Computed maximum atomic spin moment, work function and density of states near the Fermi level for films with (001) faces

The table below gives calculated values of the maximum atomic spin moment, work function and density of states near the Fermi level for 7 films with (001) faces. All calculations used PBEsol as implemented in SIESTA. Prior to these calculations, all structures were relaxed with PBE.

| crystal | crystal structure | film | max. spin moment of an atom (μB) | work function (eV) | DOS within 0.2 eV of the Fermi level (states/eV per atom) |
|---|---|---|---|---|---|
| Ni(001) | fcc | 3.5 Å | 0.725 | 4.9 | 1.84 |
| Fe(001) | bcc | 5.7 Å | 3.106 | 3.5 | 1.35 |
| Fe2N(001) | Pbcn | 7.1 Å | 2.447 | 3.5 | 1.00 |
| FeB(001) | Pnma | 6.0 Å | 2.099 | 4.6 | 0.62 |
| MnSi(001) | P2_13 | 9.0 Å | 2.840 | 4.2 | 0.57 |
| MnCu5(001) | P2/m | 19.0 Å | 3.567 | 4.8 | 0.44 |
| Mn3Cu2O5(001) | – | 11 Å, Cu at the surface | 4.254 | 4.6 | 0.40 |

With few exceptions, the density of states near the Fermi level is lower where the maximum atomic spin moment is larger. One departure from this trend involves Fe(001) and FeB(001): although the maximum atomic spin moment of Fe(001) is larger (3.106 μB versus 2.099 μB), its density of states near the Fermi level, 1.35 states/eV per atom, is higher than that of FeB(001), 0.62 states/eV per atom. Among the crystals listed, the highest density of states near the Fermi level is found for Ni(001), at 1.84 states/eV per atom, while Mn3Cu2O5(001) has the lowest, at 0.40 states/eV per atom. Of the crystals in the table, 3 contain manganese. Their mean density of states near the Fermi level is 0.47 states/eV per atom, whereas that of the others is 1.20 states/eV per atom.